For 9 crystals of space group Pm-3m we have calculated the shear modulus, Poisson's ratio and mean nearest-neighbour distance with AM05, using VASP, and the results are collected in the following table.

| crystal | shear modulus (GPa) | Poisson's ratio | mean nearest-neighbour distance (Å) |
|---|---|---|---|
| Sb | 23.63 | 0.3344 | 3.062 |
| BaB6 | 133.43 | 0.1558 | 1.934 |
| Ti4C3N | 208.02 | 0.1992 | 2.133 |
| Sn | 12.83 | 0.3889 | 3.035 |
| CaB6 | 84.16 | 0.2660 | 1.863 |
| LaB6 | 133.66 | 0.2024 | 1.846 |
| La3ZrO | 32.54 | 0.2912 | 2.712 |
| Bi | 17.31 | 0.3484 | 3.228 |
| La3SnO | 39.21 | 0.2798 | 2.703 |

The shear modulus is highest for Ti4C3N, where it reaches 208.02 GPa, and lowest for Sn, where it comes to 12.83 GPa. In most cases, a crystal with a higher shear modulus has a lower Poisson's ratio, though this should be read as a tendency rather than a strict rule. Ti4C3N is one case that doesn't fit. Its shear modulus of 208.02 GPa is higher than the 133.43 GPa of BaB6. Its Poisson's ratio of 0.1992 is higher than the 0.1558 of BaB6. Among the crystals, 3 contain boron. Their shear modulus averages 117.08 GPa, and that of the others averages 55.59 GPa.